Mean nearest-neighbour distance and density for a set of crystals of three elements

The table lists mean nearest-neighbour distance and density for 10 crystals of three elements, calculated with rev-vdW-DF2 in CP2K.

```
crystal   structure  mean nearest-neighbour distance (Å)  density (g/cm³)
LiNbS2     P6_3/mmc                                2.520            4.286
KNaCl2        P-3m1                                2.925            2.098
Hg4Se3S       P-43m                                2.647            7.492
Si2GeC        P-4m2                                2.088            3.796
SrZrO3         Pnma                                2.197            5.335
ZrGeO4       I4_1/a                                1.857            5.909
Pt6Si2Ge        P-6                                2.482           15.819
CaRuN2          R3m                                1.984            4.828
HfSiC2         Pmm2                                1.835            7.692
Ta4PI          P4mm                                2.751           12.236
```

No crystal in the table exceeds Pt6Si2Ge in density (15.819 g/cm³), and none falls below KNaCl2 (2.098 g/cm³). No pattern connecting mean nearest-neighbour distance and density emerges from this table. For LiNbS2, the mean nearest-neighbour distance is 2.520 Å and the density is 4.286 g/cm³. For Pt6Si2Ge, they are 2.482 Å and 15.819 g/cm³. The mean nearest-neighbour distances nearly agree, while the densities do not.